**Crystals that contain scandium compared by mean nearest-neighbour distance, minimum optical phonon frequency and formation energy**

Each row gives the calculated mean nearest-neighbour distance, minimum optical phonon frequency and formation energy of one of 14 crystals that contain scandium (SevenNet-l3i5+D3(BJ), SevenNet).

```
crystal                mean nearest-neighbour distance (Å)  min. optical phonon at Γ (cm⁻¹)  formation energy (eV/atom)
ScPdSb (half-Heusler)                                 2.72                            172.2                       -1.07
ScAlCu2O4 (C2/m)                                      1.88                             97.8                       -2.19
ScGaCu2O4 (C2/m)                                      1.89                             93.7                       -1.85
ScAlGa2S6 (R3)                                        2.40                             83.5                       -1.11
La2Sc2N3F3 (Pm)                                       2.22                             56.7                       -2.58
ScVCl8 (P2)                                           2.29                             42.5                       -1.49
La2ScAlSe6 (P4/mmm)                                   2.65                            -84.5                       -1.39
Sc2ZrGeO7 (Cmc2_1)                                    1.95                            -86.2                       -2.83
La2ScAlO6 (P4/mmm)                                    2.07                           -101.3                       -3.41
La2ScAlS6 (P4/mmm)                                    2.52                           -114.7                       -1.76
ScTaO4 (P-4m2)                                        2.02                           -137.2                       -3.09
LaYSc2O6 (R32)                                        2.12                           -140.6                       -3.57
MgSc2HfO6 (Imm2)                                      2.01                           -145.7                       -3.28
ScNbO4 (P-4m2)                                        2.03                           -160.4                       -2.91
```

The formation energy mostly rises with the minimum optical phonon frequency: a higher minimum optical phonon frequency tends to come with a higher formation energy. The trend fails for ScAlCu2O4 against La2ScAlSe6. With the higher minimum optical phonon frequency (97.8 cm⁻¹ against -84.5 cm⁻¹), ScAlCu2O4 has the lower formation energy (-2.19 eV/atom against -1.39 eV/atom). For La2ScAlO6 -101.3 cm⁻¹, La2ScAlS6 -114.7 cm⁻¹, La2ScAlSe6 -84.5 cm⁻¹, where only one element changes down its group, the minimum optical phonon frequency follows no single direction. In the phonon table, negative values mark imaginary frequencies, and any such value means the structure is unstable in this form.